Computed band gaps for a set of crystals that contain oxygen

The table lists the band gaps of 13 crystals that contain oxygen, calculated with LDA in Quantum ESPRESSO. Structures: relaxed with rev-vdW-DF2 prior to these calculations. The column of mean atomic mass is obtained directly from the composition.

```
crystal     structure  mean atomic mass (u)  band gap (eV)
Mo3TeO12           Pm                    38          0.000
Ga2Ge2O5        P-3m1                    41          0.683
ZnO         rock salt                    41          0.800
Ti2GePbO6        P4mm                    47          1.424
CoRhSb2O6        P4mm                    50          0.000
NiPtO4           P2/m                    53          0.323
SrSn3O4            Cm                    63          0.810
W2S3O3           Cmm2                    64          0.000
ZnPtO2         P4/nmm                    73          0.701
GePbO2         Cmc2_1                    78          1.504
CdCu2Pb3O6       P4mm                    80          0.000
WSeO            P-6m2                    93          0.000
PbO              Cmce                   112          1.627
```

The data show no systematic dependence of band gap on mean atomic mass. Within the table, the 3 crystals that contain germanium show a mean band gap of 1.204 eV, compared with 0.426 eV for those that do not.